## Density and elastic constant C33 for crystals that contain oxygen

Listed below are 7 crystals that contain oxygen with their density and elastic constant C33. All values were calculated with SevenNet-0, using SevenNet.

```
crystal,structure,density (g/cm³),C33 (GPa)
Sr3Hf2NbO9,P-3m1,6.756,234
BaCaRu2O6,P4/mmm,6.188,215
Li2TaPO6,R3,5.883,330
LaAl2FeO6,P4/mmm,5.477,319
SnO2,P3_221,4.718,50
K2Sr2Si2O7,P-3,3.032,57
K6IBrO2,P4/mmm,2.603,40
```

- Li2TaPO6 has the highest elastic constant C33 in the table, at 330 GPa, and K6IBrO2 the lowest, at 40 GPa.
- As a rule, though with exceptions, a crystal with a higher elastic constant C33 here also has a higher density.
- Li2TaPO6 and Sr3Hf2NbO9 are an exception. The elastic constant C33 of Li2TaPO6, 330 GPa, exceeds that of Sr3Hf2NbO9, 234 GPa, yet the density of Li2TaPO6 is lower: 5.883 g/cm³ against 6.756 g/cm³.
- Likewise for LaAl2FeO6 and BaCaRu2O6. The elastic constant C33 of LaAl2FeO6 is higher (319 GPa against 215 GPa), but its density is lower (5.477 g/cm³ against 6.188 g/cm³).